A look at the volume per atom, maximum atomic spin moment and formation energy of crystals that contain cobalt

The table below lists the volume per atom, maximum atomic spin moment and formation energy of 13 crystals that contain cobalt. I calculated all values with PBE in VASP.

| crystal | volume per atom (Å³) | max. spin moment of an atom (μB) | formation energy (eV/atom) |
|---|---|---|---|
| LiCo2Pb6 (P4/mbm) | 23.6 | 1.31 | 0.141 |
| Fe2CoNi (R3m) | 11.4 | 2.55 | 0.056 |
| Ga2FeCo3Mo2 (Pn-3m) | 12.8 | 1.37 | -0.069 |
| Y2Ga8Co (P4/mmm) | 18.3 | 0.00 | -0.489 |
| TaNb5Co10C4 (P4/m) | 11.6 | 0.74 | -0.039 |
| BaCo2CO (Fmmm) | 17.3 | 0.07 | -0.477 |
| CaGa3Co2 (Cmcm) | 16.5 | 0.00 | -0.373 |
| Hf4Ti4In15Co7 (Imm2) | 18.2 | 0.59 | -0.080 |
| CoMo3 (R-3m) | 14.7 | 1.42 | 0.205 |
| Al4Co2NiCuRu4 (C2/m) | 12.8 | 0.96 | -0.308 |
| Sc3Zr2Co (P6_3/mmc) | 20.9 | 0.00 | 0.000 |
| Zr2CoSn4 (Cmcm) | 21.4 | 0.72 | -0.358 |
| CoRh (WC type) | 12.8 | 1.94 | 0.045 |

The formation energy and the maximum atomic spin moment largely move in step: the higher the one, the larger the other, as a rule. The tendency does not hold for Sc3Zr2Co compared with Al4Co2NiCuRu4. Although the formation energy of Sc3Zr2Co is higher (0.000 eV/atom against -0.308 eV/atom), its maximum atomic spin moment, 0.00 μB, is smaller than the 0.96 μB of Al4Co2NiCuRu4. CoMo3 has the highest formation energy here (0.205 eV/atom), while Y2Ga8Co sits at the other end with -0.489 eV/atom. Splitting the table in two, I get a mean formation energy of -0.310 eV/atom for the 3 crystals that contain gallium and of -0.082 eV/atom for the rest.